**On the Poisson's ratio, bulk modulus, formation energy and elastic constant C11 of crystals that contain sulfur**

Here we turn to 17 crystals that contain sulfur. Their Poisson's ratio, bulk modulus, formation energy and elastic constant C11, as listed in the table, come from calculations with PET-OMat-S performed in UPET.

```
crystal             Poisson's ratio  bulk modulus (GPa)  formation energy (eV/atom)  C11 (GPa)
Mg2ZrHfS6 (R3)                 0.32                72.5                      -1.474     116.79
Cd3TeS2 (P3m1)                 0.36                44.8                      -0.545      67.58
HfZnCu2S4 (I-4)                0.37                74.4                      -0.796      91.90
PbSnS2 (R-3m)                  0.29                54.2                      -0.486      87.76
HgSnTeS (P4/mmm)               0.32                44.6                      -0.109      54.47
MgSn3S4 (Pm-3m)                0.29                60.2                      -0.590     135.99
Zn3Cd3SeS5 (P3m1)              0.32                56.9                      -0.694      86.33
FeMo4S8 (F-43m)                0.37                87.7                      -0.697     111.44
Zn2Hg2TeS3 (P3m1)              0.36                48.7                      -0.351      62.58
ZnCuS2 (P-4m2)                 0.38                74.6                      -0.455     107.96
Zn2Be2SeS3 (P3m1)              0.28                73.5                      -0.829     122.19
Y2MgS4 (P-6m2)                 0.42                51.9                      -1.679      58.52
Na3CaYS4 (P-43m)               0.33                38.3                      -1.365      56.75
ZnSiS3 (R3c)                   0.34                82.5                      -0.381     148.48
In2NiS4 (spinel)               0.38                68.7                      -0.405     101.28
Zn5TeSe2S2 (I-4m2)             0.29                56.9                      -0.680     102.37
GaAgHg2S4 (I-42m)              0.35                53.7                      -0.320      68.23
```

Of the crystals listed, FeMo4S8 has the highest bulk modulus, at 87.7 GPa, and Na3CaYS4 the lowest, at 38.3 GPa. Crystals with a higher bulk modulus tend to have a higher elastic constant C11 as well. A comparison of HfZnCu2S4 with MgSn3S4 runs the other way. With 74.4 GPa against 60.2 GPa, the bulk modulus of HfZnCu2S4 is higher, while its elastic constant C11, 91.90 GPa against 135.99 GPa, is lower. Splitting the table, one finds a mean bulk modulus of 48.8 GPa among the 4 crystals that contain tellurium and of 65.3 GPa among the others.